### Lattice parameter a, formation energy and minimum optical phonon frequency across crystals of space group P3m1 that contain sulfur, calculated values

The lattice parameter a, formation energy and minimum optical phonon frequency of 10 crystals of space group P3m1 that contain sulfur are tabulated below. I obtained them from calculations with r2SCAN+D3(BJ), carried out in VASP. I derived the mean atomic mass from each formula. It is not an output of the calculations.

| crystal | mean atomic mass (u) | a (Å) | formation energy (eV/atom) | min. optical phonon at Γ (cm⁻¹) |
|---|---|---|---|---|
| Ga4TeSe2S | 75 | 3.80 | −0.6075 | −31 |
| GaIn3Se3S | 85 | 3.91 | −0.6696 | 17 |
| ZrHfSe2S2 | 82 | 3.70 | −1.7243 | 24 |
| ZrSnSe2S2 | 72 | 3.73 | −1.1097 | 25 |
| HfPtSe2S2 | 99 | 3.65 | −1.0903 | 25 |
| Ga3InS4 | 57 | 3.64 | −0.7793 | 27 |
| Mo2TeSeS2 | 77 | 3.29 | −0.7426 | 29 |
| NbPtSe2S2 | 85 | 3.53 | −0.7615 | 29 |
| ZrPtSe2S2 | 85 | 3.67 | −1.0857 | 29 |
| Sn4TeS7 | 69 | 3.70 | −0.4901 | 69 |

No crystal in the table exceeds Sn4TeS7 in minimum optical phonon frequency (69 cm⁻¹), and none falls below Ga4TeSe2S (−31 cm⁻¹). Crystals with a larger lattice parameter a tend to have a lower minimum optical phonon frequency, though not in every case. I find that Sn4TeS7 and Ga3InS4 break the tendency. Sn4TeS7 has the larger lattice parameter a (3.70 Å to 3.64 Å), while its minimum optical phonon frequency, 69 cm⁻¹, is higher than that of Ga3InS4, 27 cm⁻¹. Mean minimum optical phonon frequency: 4 cm⁻¹ for the 3 crystals that contain gallium, 33 cm⁻¹ for the others. Reading the phonon frequencies: I have written imaginary frequencies with a minus sign, and any such frequency shows that the structure is not stable in this form.